# Crystals that contain indium: elastic constant C33 and Young's modulus

For this comparison I took 12 crystals that contain indium and calculated their elastic constant C33 and Young's modulus with PBE, using VASP 6.6.1.

```
crystal      structure  C33 (GPa)  Young's modulus (GPa)
In3I2Br          P-6m2      24.33                  12.44
InCuSe2       P6_3/mmc     158.41                  27.22
InBi          wurtzite      59.47                  35.49
CuInS2        P6_3/mmc     196.16                  39.70
InSb          wurtzite      75.00                  48.64
Ga2In3Sb4As        R3m      81.96                  50.95
ScInPN            P3m1     133.23                  81.27
AlIn5P6           P3m1     123.26                  85.03
LuInCu2O4        P-3m1     302.45                 103.35
In2O3             R-3c     197.84                 157.92
InBiN2          P4/mmm     236.86                 181.62
Al2InN3           P3m1     365.69                 217.52
```

I see a general tendency for the Young's modulus to be higher when the elastic constant C33 is higher. It is a tendency, not a law. InCuSe2 and InSb break the pattern. With 158.41 GPa, InCuSe2 has the higher elastic constant C33 (against 75.00 GPa for InSb), while its Young's modulus of 27.22 GPa is lower than the 48.64 GPa of InSb. The highest Young's modulus in the table belongs to Al2InN3, at 217.52 GPa, and the lowest to In3I2Br, at 12.44 GPa. The elastic constant C33 barely separates CuInS2 (196.16 GPa) from In2O3 (197.84 GPa). The Young's modulus does, at 39.70 GPa against 157.92 GPa.